### Band gaps for a set of crystals of space group R3m that contain oxygen

For 10 crystals of space group R3m that contain oxygen, we calculated band gaps with LDA, using FLEUR MaX-R8.1. The results are given in the following table. The crystal structures used here had been relaxed beforehand with PBEsol. Unlike the other columns, the mean atomic mass is taken from the formula and not from the calculations.

| crystal | band gap (eV) | mean atomic mass (u) |
|---|---|---|
| Sc2O3 | 2.9 | 27.58 |
| ZnAlInO4 | 1.9 | 38.74 |
| Zn3AlInO6 | 1.3 | 39.45 |
| LiCoSeO | 0.5 | 40.21 |
| Zn3GaInO6 | 1.0 | 43.33 |
| ZrGe2SnO6 | 2.2 | 45.12 |
| InCuO3 | 0.0 | 45.27 |
| InAgO3 | 0.0 | 54.14 |
| HfTiCO | 0.0 | 63.59 |
| CoPdSeO | 0.0 | 65.08 |

When the crystals are compared pairwise, the one with the larger band gap mostly has the lower mean atomic mass. Against this trend, ZrGe2SnO6 has a larger band gap than Zn3AlInO6 (2.2 eV versus 1.3 eV), and still the mean atomic mass of ZrGe2SnO6 is higher: 45.12 u against 39.45 u.

The band gaps from LDA are generally somewhat smaller than measured band gaps.